This table holds calculated band gaps for 13 crystals that contain potassium. I ran the calculations in VASP at the LDA level. The crystal structures come from an earlier relaxation with r2SCAN. The column with the mean atomic mass is taken from the formula, not from the calculations.

\begin{tabular}{lrrr}
\hline
crystal & structure & mean atomic mass (u) & band gap (eV) \\
\hline
K3SiH7 & P4/mbm & 13.86 & 2.675 \\
KCSN & Pbcm & 24.29 & 3.888 \\
KTiTlF6 & P3m1 & 45.04 & 3.611 \\
K4ZnAsP & R3m & 46.81 & 0.706 \\
KCu4S3 & P4/mmm & 48.68 & 0.000 \\
K4CdAsP & R3m & 53.53 & 0.600 \\
KLiBi2O6 & R3m & 56.00 & 0.000 \\
KNi2Se2 & I4/mmm & 62.89 & 0.000 \\
KAgBr2 & P-3m1 & 76.69 & 1.955 \\
KBiS2 & R-3m & 78.05 & 1.309 \\
K2TaBr6 & Fm-3m & 82.06 & 0.000 \\
KPb2 & cubic Laves & 151.17 & 0.000 \\
KPbBi & Imma & 151.76 & 0.000 \\
\hline
\end{tabular}

Crystals with a larger band gap mostly have a lower mean atomic mass. One deviation concerns KBiS2 and KCu4S3: with 1.309 eV against 0.000 eV, KBiS2 has the larger band gap, yet its mean atomic mass, 78.05 u, is higher than the 48.68 u of KCu4S3.